The following table gives the Poisson's ratio, longitudinal speed of sound, density and shear modulus of 10 crystals that contain platinum. Every value in it was calculated with r2SCAN in the unnamed code.

| crystal | Poisson's ratio | longitudinal speed of sound (km/s) | density (g/cm³) | shear modulus (GPa) |
|---|---|---|---|---|
| Ti4Ni3PtGe4 (P-43m) | 0.28 | 6.0 | 7.61 | 84.8 |
| Ta4NiPt (I422) | 0.31 | 4.8 | 16.36 | 106.0 |
| Ni3Pt (Cu3Au type) | 0.32 | 5.2 | 12.95 | 93.6 |
| PdPt3Si4 (Pm) | 0.32 | 5.1 | 11.13 | 75.9 |
| Cr2Pd5Pt (I4/mmm) | 0.33 | 4.7 | 11.72 | 64.8 |
| In2Pt (I4/mcm) | 0.34 | 3.7 | 11.47 | 36.9 |
| Ta3AgPtW3 (Pmmm) | 0.36 | 4.5 | 17.47 | 77.2 |
| AgPt (P4/mmm) | 0.38 | 3.9 | 15.53 | 44.5 |
| ThPt3 (Cu3Au type) | 0.39 | 3.7 | 18.10 | 45.3 |
| AuPt (R-3m) | 0.40 | 3.7 | 19.96 | 47.2 |

The density ranges from 7.61 g/cm³ for Ti4Ni3PtGe4 up to 19.96 g/cm³ for AuPt. As a rough rule, the higher the density, the higher the Poisson's ratio, with some exceptions. Compare Ta4NiPt and In2Pt. The density is 16.36 g/cm³ for Ta4NiPt and 11.47 g/cm³ for In2Pt, the Poisson's ratio 0.31 and 0.34. Here the crystal with the higher density has the lower Poisson's ratio, contrary to the trend.